Below are 14 crystals that contain nitrogen. Their maximum atomic spin moment, Fermi velocity and degree of spin polarisation near the Fermi level come from calculations with PBE in GPAW. The relaxation of the structures was done beforehand, with PBEsol. Unlike the other columns, the mean atomic mass is not calculated. It is taken from the formula.

```
crystal,structure,max. spin moment of an atom (μB),mean Fermi velocity (×10⁵ m/s),mean atomic mass (u),degree of spin polarisation (%)
MnSnBiN,P3m1,3.555,3.604,99.2,1.28
HfRuN2,P4/mmm,0.379,3.259,76.9,31.45
CrWN2,P3m1,1.660,2.838,66.0,43.08
TaCrN2,P4/mmm,2.292,6.392,65.2,1.34
HfCrN2,P3m1,1.957,3.728,64.6,13.49
HfCrCN,P4/mmm,2.175,4.023,64.1,46.55
ZrCrCN,P4/mmm,2.176,4.006,42.3,43.97
ZrCrCN,R3m,2.132,3.181,42.3,50.82
Fe2NCl,P3m1,2.715,2.304,40.3,3.11
VFeN2,P-4m2,0.289,2.249,33.7,1.24
VCrCN,P4/mmm,1.305,2.885,32.2,26.54
TiCrN2,P4/mmm,2.241,5.419,32.0,11.98
TiCrCN,P4/mmm,1.501,2.930,31.5,41.13
TiCrCN,R3m,1.718,2.567,31.5,43.03
```

In the table, the degree of spin polarisation near the Fermi level ranges from 1.24 % for VFeN2 to 50.82 % for ZrCrCN (R3m). So ZrCrCN (R3m) has the highest degree of spin polarisation near the Fermi level and VFeN2 the lowest degree of spin polarisation near the Fermi level. In this table, the degree of spin polarisation near the Fermi level and the maximum atomic spin moment do not seem to be related. In the series TiCrCN (P4/mmm) 41.13 %, ZrCrCN (P4/mmm) 43.97 %, HfCrCN 46.55 %, one element moves down its group. The degree of spin polarisation near the Fermi level goes up every time. The 6 crystals that contain carbon have a mean degree of spin polarisation near the Fermi level of 42.01 %. For the rest, the mean is 13.37 %.